The table below lists the ionisation energy, band gap and electron affinity of 7 films that contain arsenic. All values were calculated with MS2 in VASP. The calculations were performed on crystal structures previously relaxed with r2SCAN.

| crystal | crystal structure | film | ionisation energy (eV) | band gap (eV) | electron affinity (eV) |
|---|---|---|---|---|---|
| Al4AsP3(010) | Cm | 9.8 Å | 5.881 | 1.33 | 4.5 |
| Al4Sb2AsP(010) | Cm | 10.4 Å | 5.214 | 0.78 | 4.4 |
| AlInAs2(11-20) | P3m1 | 6.2 Å | 5.469 | 1.12 | 4.3 |
| AlIn2SbAs2(010) | Imm2 | 8.6 Å | 4.782 | 0.82 | 4.0 |
| YAsO4(110) | I4_1/amd | 10.0 Å | 7.768 | 4.01 | 3.8 |
| Tl3AsSe2S(010) | Cm | 14.4 Å | 4.722 | 1.23 | 3.5 |
| CsAsF6(11-20) | R-3 | 11.1 Å | 9.472 | 6.22 | 3.3 |

The band gap and the ionisation energy mostly move in the same direction. A crystal with a larger band gap usually also has a higher ionisation energy. One exception: Tl3AsSe2S(010) has a larger band gap than Al4Sb2AsP(010) (1.23 eV against 0.78 eV), while the ionisation energy of Tl3AsSe2S(010) is lower (4.722 eV against 5.214 eV).